**Crystals that contain chlorine: calculated minimum direct gaps**

Using GPAW at the HSE06@PBE level, I obtained the minimum direct gaps for 10 crystals that contain chlorine, as tabulated below. The geometries come from an earlier relaxation with PBE, not from the method used for the properties. Note on the mass column: these values follow from the formulas and were not computed.

```
crystal                     minimum direct gap (eV)  mean atomic mass (u)
CaClF (P6_3/mmc)                              7.162                 31.51
Ca2NCl (P-3m1)                                3.512                 32.40
CsClO3 (Pmn2_1)                               6.971                 43.27
Na5I2Cl3 (C2/m)                               4.422                 47.51
CsRbCl8 (Pc)                                  3.853                 50.20
Rb2ClF (Pma2)                                 6.216                 56.35
CsGeCl3 (cubic perovskite)                    1.699                 62.38
Cd3Br2Cl2F2 (Fmmm)                            3.335                 67.33
Sr2TeCl2 (Ibam)                               3.363                 74.75
In2BrCl (P4/mmm)                              1.700                 86.25
```

Across the table, the minimum direct gap and the mean atomic mass broadly move in opposite directions. An exception: Rb2ClF has a larger minimum direct gap than Ca2NCl (6.216 eV against 3.512 eV), yet its mean atomic mass of 56.35 u is higher than the 32.40 u of Ca2NCl.